We ran SevenNet-l3i5+D3(BJ) calculations in SevenNet for 13 crystals of space group Pm that contain sulfur. The table shows the resulting maximum zone-centre phonon frequency without LO shift, Young's modulus, formation energy and Poisson's ratio.

| crystal | max. phonon at Γ, no LO shift (cm⁻¹) | Young's modulus (GPa) | formation energy (eV/atom) | Poisson's ratio |
|---|---|---|---|---|
| Sn4SeS7 | 331.2 | 45 | −0.51 | 0.2734 |
| PtSnSe2S2 | 284.7 | 56 | −0.43 | 0.2892 |
| WMo3S8 | 458.0 | 84 | −1.01 | 0.2908 |
| ZrHfSeS5 | 504.6 | 36 | −1.31 | 0.3027 |
| LuNbS6 | 515.1 | 46 | −1.13 | 0.3054 |
| Ga4Se3S | 298.5 | 39 | −0.60 | 0.3065 |
| Li2C2SN2O | 2235.0 | 25 | −0.73 | 0.3113 |
| In8Te3Se3S2 | 257.6 | 27 | −0.42 | 0.3190 |
| GaIn3Se3S | 280.7 | 32 | −0.52 | 0.3235 |
| GaInSeS | 301.6 | 34 | −0.58 | 0.3291 |
| TiPtSe2S2 | 314.7 | 57 | −0.83 | 0.3301 |
| Mo4TeSe6S | 387.2 | 47 | −0.67 | 0.3331 |
| ZnHg5S6 | 301.8 | 36 | −0.31 | 0.3959 |

- Where the formation energy is higher, the maximum zone-centre phonon frequency without LO shift is usually lower.
- ZnHg5S6 and GaIn3Se3S go against this tendency. ZnHg5S6 has the higher formation energy (−0.31 eV/atom against −0.52 eV/atom), but its maximum zone-centre phonon frequency without LO shift is higher (301.8 cm⁻¹ against 280.7 cm⁻¹).
- Li2C2SN2O has the highest maximum zone-centre phonon frequency without LO shift here (2235.0 cm⁻¹). In8Te3Se3S2 has the lowest (257.6 cm⁻¹).